### Computed longitudinal speed of sound, Debye temperature and minimum direct gap of crystals of three elements

The table lists 11 crystals of three elements. For each, it gives the longitudinal speed of sound, Debye temperature and minimum direct gap. The values were calculated with revPBE+D3(BJ) in CP2K.

```
crystal,structure,longitudinal speed of sound (km/s),elastic Debye temperature (K),minimum direct gap (eV)
B3SbAs2,Imm2,7.0,605.5,1.43
Zn2SeS,P-4m2,4.8,297.1,1.78
Al2AsP,R3m,6.8,458.7,2.31
AlInO3,R32,7.2,582.8,2.69
ZnSnP2,I-42d,5.3,349.6,1.05
InAlSb2,P-4m2,4.0,231.8,0.69
B3SbP2,Imm2,8.6,770.4,0.84
Cd4Te3Se,P-43m,3.2,148.0,0.74
AlIn2As3,P3m1,4.5,271.0,0.31
ZnGeP2,I-42d,6.1,432.8,1.42
Cd2SeS,P-4m2,3.7,177.2,0.89
```

The highest longitudinal speed of sound belonged to B3SbP2. It came to 8.6 km/s. The lowest belonged to Cd4Te3Se, at 3.2 km/s. Debye temperature and longitudinal speed of sound tended to rise together. A higher Debye temperature usually came with a higher longitudinal speed of sound. The tendency failed for B3SbAs2 and AlInO3. B3SbAs2 had a higher Debye temperature (605.5 K against 582.8 K). But its longitudinal speed of sound of 7.0 km/s was lower than the 7.2 km/s of AlInO3. The 3 crystals that contain selenium had a mean longitudinal speed of sound of 3.9 km/s. The others averaged 6.2 km/s.